## Point defects in crystals that contain selenium: calculated defect formation energy, maximum shift of a host atom and outward shift of the neighbours

We begin with a table of 15 point defects in crystals that contain selenium. It shows the defect formation energy, maximum shift of a host atom and outward shift of the neighbours of each crystal, calculated in SevenNet 0.13.0 with SevenNet-0.

```
crystal     crystal structure                                                                              defect  defect formation energy (eV)  max. shift of a host atom (Å)  mean outward shift of neighbours (Å)
Bi2Se3O10                C2/c                                          Se vacancy (4-fold site), cell of 29 atoms                           4.7                           1.67                                 -0.81
MgZn2SeS2                P3m1                                          S vacancy (next to 4 Zn), cell of 23 atoms                           3.7                           0.68                                  0.00
Zn2SeS                     Cm                                           S vacancy (site 1 of 3), cell of 35 atoms                           3.6                           0.62                                 -0.02
ZnSe                    I-4m2                 Se vacancy, −1% biaxial strain in the (001) plane, cell of 31 atoms                           3.6                           0.65                                 -0.05
ZnCd5Se3S3               P3m1                                          Cd vacancy (site 1 of 5), cell of 35 atoms                           3.2                           0.17                                 -0.11
NaCrSeS                   R3m                                                         S vacancy, cell of 27 atoms                           2.3                           0.27                                  0.26
Mg4Te3Se                 P3m1  Mg vacancy (site 2 of 4), −1% biaxial strain in the (0001) plane, cell of 31 atoms                           2.1                           0.31                                 -0.27
InAgSe2                 I-42d                                                 Ag-on-Se antisite, cell of 32 atoms                           2.1                           0.53                                  0.11
PdSe2                    Pa-3                                                 Se-on-Pd antisite, cell of 24 atoms                           1.8                           0.21                                  0.19
Cd2SeS                   R-3m                                                         S vacancy, cell of 27 atoms                           1.4                           0.19                                  0.18
CuRh2Se4               spinel                                                        Se vacancy, cell of 27 atoms                           1.3                           0.49                                  0.26
CdPbSeS                   R3m                                                         S vacancy, cell of 27 atoms                           1.2                           0.23                                  0.16
PtSeS                       –                                                 Se vacancy, sheet, cell of 35 atoms                           0.3                           0.16                                  0.11
Pb6Te2Se3S               P3m1                                    S-on-Se antisite (site 1 of 3), cell of 48 atoms                           0.1                           0.07                                 -0.06
ZnHgSeS                   R3m                                                  Se-on-S antisite, cell of 28 atoms                           0.0                           0.11                                  0.08
```

Broadly speaking, the defect formation energy increases with the maximum shift of a host atom in this set, so that a larger maximum shift of a host atom generally means a higher defect formation energy. Not every crystal fits this picture. For the Se vacancy in CuRh2Se4 the maximum shift of a host atom is 0.49 Å, which is larger than the 0.17 Å of the Cd vacancy in ZnCd5Se3S3, but for the Cd vacancy in ZnCd5Se3S3 the defect formation energy is 3.2 eV, and that of the Se vacancy in CuRh2Se4, 1.3 eV, is lower.

The defect energies below are for neutral defects, with atoms exchanged with the pure elements.